Volume per atom and formation energy across crystals of three elements

The table lists the volume per atom and formation energy of 16 crystals of three elements, which we calculate with PBEsol in GPAW.

```json
[
  {"crystal": "LiBeP (P4/nmm)", "volume per atom (Å³)": 12.92, "formation energy (eV/atom)": -0.5975},
  {"crystal": "TaWC2 (P-6)", "volume per atom (Å³)": 11.37, "formation energy (eV/atom)": -0.0240},
  {"crystal": "MgZn4S5 (I-4)", "volume per atom (Å³)": 19.86, "formation energy (eV/atom)": -0.9417},
  {"crystal": "Ni4Si3Ge (Pm)", "volume per atom (Å³)": 12.18, "formation energy (eV/atom)": -0.5252},
  {"crystal": "ScAsO4 (I4_1/amd)", "volume per atom (Å³)": 11.59, "formation energy (eV/atom)": -2.2828},
  {"crystal": "AlCuO2 (P3m1)", "volume per atom (Å³)": 11.04, "formation energy (eV/atom)": -1.6153},
  {"crystal": "Cd2SnO4 (spinel)", "volume per atom (Å³)": 13.75, "formation energy (eV/atom)": -1.2745},
  {"crystal": "CuTe2I (P2_1/c)", "volume per atom (Å³)": 30.27, "formation energy (eV/atom)": -0.1768},
  {"crystal": "Cu6SeC (P-6m2)", "volume per atom (Å³)": 12.54, "formation energy (eV/atom)": 0.5508},
  {"crystal": "CuAg3Ru4 (R-3m)", "volume per atom (Å³)": 14.28, "formation energy (eV/atom)": 0.5100},
  {"crystal": "CoNi2Ge6 (I4/mmm)", "volume per atom (Å³)": 14.91, "formation energy (eV/atom)": -0.2435},
  {"crystal": "KZnSb (P6_3mc)", "volume per atom (Å³)": 34.13, "formation energy (eV/atom)": -0.2713},
  {"crystal": "CoNiSi2 (P4/mmm)", "volume per atom (Å³)": 10.73, "formation energy (eV/atom)": -0.4474},
  {"crystal": "HfMo5N6 (P-6m2)", "volume per atom (Å³)": 10.09, "formation energy (eV/atom)": -0.5634},
  {"crystal": "NaMnF3 (cubic perovskite)", "volume per atom (Å³)": 14.34, "formation energy (eV/atom)": -2.3032},
  {"crystal": "RbLaSi4 (C222_1)", "volume per atom (Å³)": 23.20, "formation energy (eV/atom)": -0.2069}
]
```

We find no clear connection between the formation energy and the volume per atom of these crystals. The volume per atom ranges from 10.09 Å³ for HfMo5N6 to 34.13 Å³ for KZnSb.